# Films that contain selenium: electron affinity and minimum direct gap

The following 8 films that contain selenium are listed with their electron affinity and minimum direct gap, as calculated in VASP with PBEsol+D3(BJ). The calculations use structures relaxed earlier with PBE.

| crystal | crystal structure | film | electron affinity (eV) | minimum direct gap (eV) |
|---|---|---|---|---|
| MgHg2Te2Se(100) | I-4m2 | 6.9 Å | 4.4 | 0.8 |
| Cd2SeS(11-20) | P3m1 | 6.4 Å | 4.2 | 1.8 |
| Mg6Te2SeS3(10-10) | P31m | 19.2 Å | 3.6 | 2.2 |
| Zn2SeS(10-10) | P6_3mc | 10.3 Å | 4.1 | 1.5 |
| Ga2SeS2(100) | Imm2 | 5.6 Å | 4.3 | 1.7 |
| Ca2TeSe(11-20) | R-3m | 8.7 Å | 2.7 | 1.9 |
| Hg5Te3Se2(11-20) | R3m | 9.2 Å | 4.5 | 0.6 |
| MgZnSe2(11-20) | P3m1 | 8.3 Å | 3.8 | 2.3 |

MgZnSe2(11-20) has the largest minimum direct gap in the table (2.3 eV), Hg5Te3Se2(11-20) the smallest (0.6 eV). The table shows a tendency toward a smaller minimum direct gap in crystals with a larger electron affinity. Compare MgZnSe2(11-20) and Ca2TeSe(11-20): electron affinity 3.8 eV against 2.7 eV, minimum direct gap 2.3 eV against 1.9 eV. Here the larger electron affinity comes with a minimum direct gap that is larger.